### Crystals of space group Pm-3: lattice parameter a and bulk modulus

This table gives calculated lattice parameter a and bulk modulus of 9 crystals of space group Pm-3. The calculations were done with PBEsol in VASP.

| crystal | a (Å) | bulk modulus (GPa) |
|---|---|---|
| Nb6InCd | 5.25 | 168.10 |
| Nb6SnPb | 5.28 | 173.47 |
| Nb6SiPb | 5.19 | 182.87 |
| Nb6SnSb | 5.25 | 183.11 |
| Ta6SnSb | 5.25 | 198.97 |
| Nb6AlIr | 5.12 | 205.51 |
| Ta6SiGe | 5.10 | 209.48 |
| V6PdPt | 4.75 | 228.05 |
| Mo6SiGe | 4.89 | 263.34 |

Nb6SnPb has the largest lattice parameter a in the table (5.28 Å), and V6PdPt has the smallest lattice parameter a (4.75 Å). In general, the bulk modulus decreases as the lattice parameter a increases, though not in every case. Ta6SnSb and Nb6SiPb go against this. Ta6SnSb has the larger lattice parameter a (5.25 Å against 5.19 Å), yet its bulk modulus, 198.97 GPa, is higher than that of Nb6SiPb, 182.87 GPa. A mean lattice parameter a of 5.22 Å holds for the 5 crystals that contain niobium. The rest average 5.00 Å.